## Crystals of space group Immm: calculated degree of spin polarisation near the Fermi level, mean nearest-neighbour distance, density of states near the Fermi level and net spin moment per atom

The table below lists the degree of spin polarisation near the Fermi level, mean nearest-neighbour distance, density of states near the Fermi level and net spin moment per atom of 9 crystals of space group Immm, calculated with PBE in GPAW.

```
crystal,degree of spin polarisation (%),mean nearest-neighbour distance (Å),DOS within 0.2 eV of the Fermi level (states/eV per atom),net moment per atom (μB)
Sc3FeC4,2.6,1.87,0.4,0.07
Nb2CrN3,38.5,2.12,0.5,0.43
Ta2CrN3,39.2,2.13,0.5,0.44
Fe2MoB4,63.7,1.95,0.5,0.21
CrGa4,8.9,2.52,0.6,0.60
Na2CrO2,77.2,2.13,0.6,0.66
AlCo3,59.4,2.46,1.0,1.10
FeCo4,68.0,2.49,1.0,1.83
Ni2Pt,72.7,2.58,1.5,0.58
```

Sorting the table by density of states near the Fermi level shows the net spin moment per atom mostly increasing along with it. Compare Ni2Pt and Na2CrO2. The density of states near the Fermi level of Ni2Pt (1.5 states/eV per atom) is higher than that of Na2CrO2 (0.6 states/eV per atom), but the net spin moment per atom of Ni2Pt (0.58 μB) is smaller than that of Na2CrO2 (0.66 μB).